# A table of electron affinity and minimum direct gap for single layers that contain iodine

Here we look at 8 single layers that contain iodine. Their electron affinity and minimum direct gap, as listed below, are results of calculations with HSE06@PBE, performed in GPAW 26.7.0. Before these calculations were made, the structures were relaxed with r2SCAN.

| crystal | electron affinity (eV) | minimum direct gap (eV) |
|---|---|---|
| CaI2 | 2.169 | 5.71 |
| TlI | 2.335 | 3.34 |
| InI | 2.468 | 2.81 |
| CdI2 | 3.584 | 3.57 |
| HfTe2I2 | 3.780 | 1.88 |
| ZrTe2I2 | 3.812 | 1.89 |
| YTe2I2 | 4.312 | 1.81 |
| LaTe2I2 | 4.322 | 1.87 |

In most cases, a crystal whose minimum direct gap is larger has an electron affinity that is smaller. The tendency does not hold for every pair. Compare CdI2 and TlI: CdI2 has the larger minimum direct gap (3.57 eV against 3.34 eV), while its electron affinity is larger (3.584 eV against 2.335 eV).

Of the crystals in the table, LaTe2I2 has the largest electron affinity, 4.322 eV, and CaI2 has the smallest, 2.169 eV. It is useful to divide the table into two groups. For the 4 crystals that contain tellurium, the mean electron affinity is 4.056 eV. For the other crystals it is 2.639 eV.